**Computed distance to the site's neighbours, change in volume per atom and maximum gap near the Fermi level of gallium-doped crystals**

Calculations with LDA in CP2K gave the distance to the site's neighbours, change in volume per atom and maximum gap near the Fermi level shown here. The table contains 11 gallium-doped crystals.

| crystal | crystal structure | defect | mean distance to neighbours (Å) | change in volume (%) | max. gap near the Fermi level (eV) |
|---|---|---|---|---|---|
| SiC | P6_3mc | Ga-doped, cell of 32 atoms | 1.98 | 1.19 | 1.97 |
| ZnSnO3 | R3c | Ga-doped, cell of 40 atoms | 2.01 | -1.29 | 1.46 |
| AlAgTe2 | I-42d | Ga-doped, cell of 32 atoms | 2.62 | 0.02 | 0.99 |
| BSb | zinc blende | Ga-doped, cell of 54 atoms | 2.46 | 1.95 | 0.68 |
| ZnCu2GeS4 | Pmn2_1 | Ga-doped, cell of 32 atoms | 2.26 | 0.13 | 0.66 |
| MgHgS2 | R3m | Ga-doped, +1.5% biaxial strain in the (0001) plane, cell of 28 atoms | 2.31 | -0.71 | 0.55 |
| Zn3CdTe2Se2 | Cmm2 | Ga-doped, cell of 32 atoms | 2.61 | -0.30 | 0.49 |
| Si3Ge7 | R3m | Ga-doped, cell of 30 atoms | 2.40 | 0.40 | 0.42 |
| SiGe3 | R3m | Ga-doped, cell of 28 atoms | 2.38 | 0.20 | 0.34 |
| Si7Ge | P2_1/m | Ga-doped, cell of 32 atoms | 2.37 | 0.43 | 0.25 |
| Al2PN | P3m1 | Ga-doped, cell of 36 atoms | 2.12 | 0.39 | 0.23 |

Ga-doped BSb has the largest change in volume per atom, with 1.95 %. Ga-doped ZnSnO3 has the smallest, with -1.29 %. The maximum gap near the Fermi level varies without a clear pattern when the crystals are compared by change in volume per atom. For the 3 crystals that contain zinc, the change in volume per atom averages -0.49 %. For all others it averages 0.48 %.